# Computed minimum direct gaps for crystals of space group P3m1 that contain selenium

We report here the minimum direct gaps of 11 crystals of space group P3m1 that contain selenium, as calculated at the LAK level in VASP. Structural relaxation had been performed separately, using PBEsol, before the properties were calculated. The column for mean atomic mass requires no calculation, since it is fixed by the formula of each crystal.

| crystal | mean atomic mass (u) | minimum direct gap (eV) |
|---|---|---|
| ZnBeSe2 | 58.1 | 3.4 |
| MgZnSe2 | 61.9 | 2.7 |
| Zn2SeS | 60.4 | 2.6 |
| CdPbTeSe | 131.5 | 1.9 |
| ZnCdSe2 | 83.9 | 1.7 |
| Cd2SeS | 84.0 | 1.6 |
| MgZn5Te3Se3 | 80.9 | 1.5 |
| Cd5HgSe6 | 103.0 | 0.9 |
| ZnCdTeSe | 96.1 | 0.6 |
| ZnHgSe2 | 106.0 | 0.6 |
| HgCdSe2 | 117.7 | 0.4 |

At 3.4 eV, the minimum direct gap of ZnBeSe2 is the largest in the set. The smallest value, 0.4 eV, belongs to HgCdSe2. Crystals with a larger minimum direct gap generally have a lower mean atomic mass. The comparison of CdPbTeSe with ZnCdTeSe runs counter to this trend. Although CdPbTeSe has the larger minimum direct gap of the two (1.9 eV against 0.6 eV), its mean atomic mass is higher (131.5 u against 96.1 u). Crystals that contain mercury, of which there are 3, show a mean minimum direct gap of 0.6 eV, against 2.0 eV for the rest of the table.